All 12 films that contain zinc in the table were calculated in VASP with HSE03, and the ionisation energy, electron affinity and minimum direct gap given are the resulting values. Structures were not relaxed in these runs but taken from a prior relaxation with PBEsol.

| crystal | crystal structure | film | ionisation energy (eV) | electron affinity (eV) | minimum direct gap (eV) |
|---|---|---|---|---|---|
| ZnSiAs2(110) | I-42d | 5.9 Å | 5.498 | 5.1 | 0.4 |
| ZnSnSb2(110) | I-42d | 8.9 Å | 4.740 | 4.4 | 0.9 |
| MgZnHgTe3(100) | Imm2 | 11.2 Å | 5.562 | 3.8 | 1.8 |
| ZnHgSe2(11-20) | P3m1 | 8.3 Å | 6.071 | 4.1 | 1.9 |
| ZnSiN2(11-20) | R3m | 9.2 Å | 6.038 | 3.9 | 2.1 |
| Zn5TeSe2S2(100) | Imm2 | 6.0 Å | 5.569 | 3.5 | 2.2 |
| Zn3CdHgSe5(100) | Imm2 | 4.1 Å | 5.862 | 3.5 | 2.4 |
| MgZn3O4(11-20) | P3m1 | 8.1 Å | 6.822 | 3.8 | 3.1 |
| CdZnS2(11-20) | P3m1 | 3.9 Å | 6.779 | 3.2 | 3.6 |
| Zn2TeS(11-20) | P3m1 | 4.0 Å | 6.337 | 2.6 | 3.7 |
| MgZnO2(110) | P4/mmm | 8.5 Å | 5.400 | 2.8 | 4.0 |
| Zn3BeSeS3(11-20) | P3m1 | 3.7 Å | 6.922 | 2.6 | 4.3 |

There is a general tendency here: where the electron affinity is larger, the minimum direct gap is usually smaller. Comparing MgZn3O4(11-20) and Zn5TeSe2S2(100) shows an exception. The electron affinity is larger for MgZn3O4(11-20) (3.8 eV) than for Zn5TeSe2S2(100) (3.5 eV). The minimum direct gap, however, is larger for MgZn3O4(11-20) (3.1 eV) than for Zn5TeSe2S2(100) (2.2 eV).